**Density and mean nearest-neighbour distance of crystals that contain oxygen**

Calculations with revPBE+D3 in GPAW 26.7.0 supplied the density and mean nearest-neighbour distance shown for the 6 crystals that contain oxygen in this table.

```
crystal          density (g/cm³)  mean nearest-neighbour distance (Å)
MgZnCdO3 (P3m1)             5.04                               2.0204
MgSnO2 (P4mm)               4.30                               2.0724
ZnSnO2 (P4mm)               5.43                               2.0891
Lu2O3 (P-3m1)              10.18                               2.2331
Mg2SiGeO6 (R3)              4.28                               1.8710
MgGeO3 (R-3)                4.82                               1.9182
```

Of the crystals in the table, Lu2O3 has the highest density, at 10.18 g/cm³, and Mg2SiGeO6 has the lowest, at 4.28 g/cm³. The mean nearest-neighbour distance and the density move largely in step, and a higher density is found mostly among the crystals whose mean nearest-neighbour distance is larger. Among the crystals that break the pattern are MgSnO2 and MgZnCdO3, where a larger mean nearest-neighbour distance for MgSnO2 (2.0724 Å against 2.0204 Å) goes with a lower density (4.30 g/cm³ against 5.04 g/cm³).